6 crystals that contain barium. Columns: band gaps. Values calculated with PBE, run in GPAW with local orbitals. Relaxation was done separately, with LDA. The mean atomic mass needs no calculation and is given from the formula.

```
crystal,structure,band gap (eV),mean atomic mass (u)
BaCaTi2O6,Amm2,2.02,36.9
Ba2SrCaTi4O12,Imm2,1.95,39.3
BaSrTi2O6,Cm,1.89,41.7
BaGe,P6_3/mmc,0.00,105.0
BaGe,NiAs type,0.00,105.0
BaGe,Cmcm,0.00,105.0
```

Averaged over the 3 crystals that contain germanium, the band gap is 0.00 eV. Over the rest it is 1.95 eV.